Calculations with GPAW at the HSE06@PBE level supply the band gaps of the 11 crystals that contain selenium assembled in the table. The geometries entering these calculations stem from an earlier relaxation with r2SCAN. Only the mean atomic mass is independent of the calculations, being determined by the formula alone.

| crystal | band gap (eV) | mean atomic mass (u) |
|---|---|---|
| Mg4Se3S (P-6m2) | 3.154 | 46 |
| Zn4CdSeS4 (Cm) | 2.641 | 58 |
| SrAl2Se4 (Cccm) | 3.974 | 65 |
| K2SeBr6 (Fm-3m) | 2.432 | 71 |
| NaLiTaNbSe6 (Amm2) | 1.795 | 78 |
| Zn4TeSe3 (P3m1) | 1.354 | 78 |
| HfSn3Se4S4 (R3m) | 0.917 | 82 |
| Zn4Cd4Te5Se3 (Pm) | 1.308 | 99 |
| WSe3 (P4/ncc) | 0.937 | 105 |
| ZrSnPb2Se6 (Cm) | 1.378 | 110 |
| Ga3InTl4Se8 (P-42m) | 1.020 | 111 |

At one end of the range of band gaps stands SrAl2Se4 with 3.974 eV, at the other HfSn3Se4S4 with 0.917 eV. In most of these crystals a larger band gap is matched by a lower mean atomic mass, although this holds as a tendency rather than a rule.

A counterexample is provided by ZrSnPb2Se6, whose band gap is larger than that of HfSn3Se4S4 (1.378 eV against 0.917 eV) while its mean atomic mass is higher (110 u against 82 u). With almost matching band gaps of 1.354 eV and 1.378 eV, Zn4TeSe3 and ZrSnPb2Se6 nonetheless differ distinctly in mean atomic mass (78 u versus 110 u).